A survey of crystals that contain scandium: computed band gaps

For 7 crystals that contain scandium, the band gaps listed in the table are results of calculations carried out with the unnamed plane-wave code at the HSE06 level. Structural relaxation preceded the calculations and was performed with r2SCAN. Mean atomic masses are included for reference and follow from the formulas rather than from any calculation.

| crystal | structure | band gap (eV) | mean atomic mass (u) |
|---|---|---|---|
| KScTi2O6 | P4/mmm | 2.9 | 27.58 |
| CuScO2 | R-3m | 3.6 | 35.12 |
| ScWO4 | Cmmm | 0.0 | 48.80 |
| Sc3AuRu2 | P4/mmm | 0.0 | 89.00 |
| Sc3Ga2InN6 | Cm | 2.4 | 39.43 |
| YSc2AlN4 | R3m | 1.2 | 32.73 |
| ScP | P6_3/mmc | 0.0 | 37.97 |

On the whole, the band gap and the mean atomic mass move in opposite directions: where the band gap is larger, the mean atomic mass is usually lower. One departure from the trend concerns CuScO2 and KScTi2O6. Although the band gap of CuScO2 is larger, at 3.6 eV compared with 2.9 eV, its mean atomic mass is higher, 35.12 u against 27.58 u.